**Computed density of states near the Fermi level and work function for a set of films with (100) faces**

We calculated the density of states near the Fermi level and work function of 8 films with (100) faces with PW91, using Quantum ESPRESSO, and collect the results in the table below. All calculations were performed on structures that had previously been relaxed with PBE.

```
crystal,crystal structure,film,DOS within 0.2 eV of the Fermi level (states/eV per atom),work function (eV)
ZrInCuBi(100),P4/nmm,6.3 Å,0.61,4.054
Pd3Sn2Bi(100),–,"9 Å, Bi at the surface",0.54,4.201
ScAuGe(100),P4/nmm,11.9 Å,0.54,3.783
AlIn6(100),C2/m,11.7 Å,0.50,3.904
Pd3SiSn2(100),–,"9 Å, Si at the surface",0.46,4.721
PdSe2(100),Pa-3,12.4 Å,0.45,4.982
PdSn(100),–,"9 Å, Sn at the surface",0.42,4.324
Pd3GeSn2(100),–,"9 Å, Ge at the surface",0.42,4.547
```

Of all entries, the work function is largest for PdSe2(100), at 4.982 eV, and smallest for ScAuGe(100), at 3.783 eV. A larger work function is, for most of the crystals, accompanied by a lower density of states near the Fermi level. This trend is not without exceptions. Pd3SiSn2(100) has a larger work function than PdSn(100) (4.721 eV against 4.324 eV), yet its density of states near the Fermi level is higher (0.46 states/eV per atom against 0.42 states/eV per atom). The mean work function is 4.555 eV among the 5 crystals that contain palladium and 3.914 eV among the remaining ones.